## A table of density, minimum optical phonon frequency and mean nearest-neighbour distance for crystals that contain aluminium

The table below lists the density, minimum optical phonon frequency and mean nearest-neighbour distance of 7 crystals that contain aluminium. All values were calculated with PBE+D3(BJ) using CP2K 2026.2.

| crystal | structure | density (g/cm³) | min. optical phonon at Γ (cm⁻¹) | mean nearest-neighbour distance (Å) |
|---|---|---|---|---|
| GaAlP2 | P3m1 | 3.24 | 127 | 2.361 |
| Al4As3P | I-42m | 3.41 | 101 | 2.405 |
| Al2PN | Pmn2_1 | 2.83 | 94 | 2.014 |
| Al3BSbAs3 | Ima2 | 4.18 | 58 | 2.299 |
| AlAsO4 | P3_221 | 3.42 | 50 | 1.720 |
| AlGaInAs3 | P3m1 | 4.86 | -28 | 2.489 |
| Al2GaSbAs2 | Imm2 | 4.42 | -34 | 2.487 |

Crystals with a higher minimum optical phonon frequency tend to have a lower density. The tendency is not without exceptions. Compare GaAlP2 with Al2PN: the minimum optical phonon frequency of GaAlP2, 127 cm⁻¹, is higher than the 94 cm⁻¹ of Al2PN, and yet the density of GaAlP2, 3.24 g/cm³, is higher than that of Al2PN, 2.83 g/cm³. The phonon frequencies below follow the usual convention: imaginary frequencies are written as negative numbers. Any negative value therefore tells us that this form of the structure is not stable. Whether all of these crystals can be made is a question that calculations of this kind leave open, and some of them exist only on paper.